### Table of distance to the site's neighbours and change in volume per atom: point defects in crystals that contain selenium

PBEsol calculations in the unnamed plane-wave code gave the distance to the site's neighbours and change in volume per atom listed here for 9 point defects in crystals that contain selenium.

| crystal | crystal structure | defect | mean distance to neighbours (Å) | change in volume (%) |
|---|---|---|---|---|
| Zn2HgTe2Se | Cm | Al-doped, +4.5% biaxial strain in the (10-10) plane, cell of 24 atoms | 2.555 | -0.6 |
| MgSe | zinc blende | Sn-doped, cell of 54 atoms | 2.836 | 1.4 |
| InCuSe2 | R3m | Cd-doped, cell of 28 atoms | 2.640 | -0.4 |
| CdCu2SnSe4 | I-42m | Bi-doped, cell of 32 atoms | 2.757 | 1.2 |
| Mg2Zn2SeS3 | P3m1 | Sb-doped, cell of 32 atoms | 2.552 | 1.4 |
| AlCuSe2 | I-42d | Zn-doped, cell of 40 atoms | 2.468 | 1.6 |
| CdCu2GeSe4 | I-42m | Al-doped, cell of 32 atoms | 2.401 | -0.3 |
| PbSe | rock salt | 6.25% Hf | 2.716 | -1.0 |
| MgBe4Se4S | Imm2 | Br-doped, cell of 50 atoms | 2.570 | 0.9 |

No clear link between distance to the site's neighbours and change in volume per atom appears in these values. Al-doped Zn2HgTe2Se and Br-doped MgBe4Se4S have nearly the same distance to the site's neighbours (2.555 Å, 2.570 Å) but clearly different changes in volume per atom (-0.6 %, 0.9 %).